Computed values of formation energy and minimum optical phonon frequency for crystals that contain ruthenium

Listed below are the formation energy and minimum optical phonon frequency of 12 crystals that contain ruthenium. None of the values is taken from experiment: each was calculated with PBEsol, with VASP used for the runs.

| crystal | structure | formation energy (eV/atom) | min. optical phonon at Γ (cm⁻¹) |
|---|---|---|---|
| TiAlIrRu | P4mm | −0.901 | 145 |
| Al4CoRh2Ru | P4mm | −0.872 | 101 |
| Al4CoPtRu2 | P4/mmm | −0.758 | 85 |
| NiRuSi2 | Pmc2_1 | −0.635 | 137 |
| Co2RuSi3 | P4/mmm | −0.578 | 118 |
| Al2CuRu | Cmme | −0.489 | 118 |
| AlRu | WC type | −0.451 | 233 |
| NiRu2Si6 | I4/mmm | −0.389 | 107 |
| TaNbRu2 | P2/m | −0.293 | 62 |
| TiTaRuW | F-43m | −0.128 | 159 |
| LiZn2Ru | Heusler | −0.067 | 182 |
| PtRu5 | P-6m2 | 0.008 | 73 |

The formation energy ranges from −0.901 eV/atom for TiAlIrRu to 0.008 eV/atom for PtRu5. No clear relation between the formation energy and the minimum optical phonon frequency can be seen in this table.